Calculations with PBEsol in the unnamed code provided the formation energy, density and volume per atom of 13 crystals that contain indium, which are summarized in the table below. Unlike the other columns, the mean atomic mass is taken from the formula and not from the calculations.

| crystal | structure | formation energy (eV/atom) | density (g/cm³) | mean atomic mass (u) | volume per atom (Å³) |
|---|---|---|---|---|---|
| Ta3In | P4/mmm | 0.03 | 14.9 | 164.42 | 18.360 |
| InAuSn2 | P4/mmm | 0.00 | 9.8 | 137.30 | 23.267 |
| AlIn3Au2Sb6 | C222 | 0.05 | 6.6 | 124.66 | 31.525 |
| In2Te | C2/m | -0.16 | 6.7 | 119.08 | 29.436 |
| TaInSe4 | Cmmm | -0.44 | 6.7 | 101.94 | 25.409 |
| Ga2In2SbAs3 | R3m | -0.16 | 5.5 | 89.45 | 26.906 |
| MgGaInSe4 | R3m | -0.65 | 4.9 | 74.96 | 25.257 |
| InBiO3 | R3c | -1.43 | 8.6 | 74.36 | 14.337 |
| In6S7 | P2_1/m | -0.56 | 5.2 | 70.26 | 22.568 |
| ScInN2 | Pmn2_1 | -0.84 | 5.3 | 46.95 | 14.786 |
| ScInCu2O4 | C2/m | -1.76 | 5.5 | 43.86 | 13.129 |
| Sc4InN5 | I4/m | -1.59 | 5.3 | 36.47 | 11.429 |
| Sc4AlInN6 | C2/m | -1.50 | 5.1 | 33.81 | 10.939 |

Among these crystals, AlIn3Au2Sb6 has the largest volume per atom (31.525 Å³), while Sc4AlInN6 has the smallest (10.939 Å³). There is a general tendency for the formation energy to be higher in crystals whose volume per atom is larger. An exception is found in TaInSe4 and Ta3In. The volume per atom is 25.409 Å³ for TaInSe4 and 18.360 Å³ for Ta3In, so TaInSe4 has the larger volume per atom, while its formation energy, -0.44 eV/atom, is lower than that of Ta3In, 0.03 eV/atom. The mean volume per atom is 24.118 Å³ for the crystals outside the group of 4 that contain scandium, and 12.571 Å³ within that group.

These calculations say nothing about whether all of the crystals can be made, and some of them have so far been described only on paper.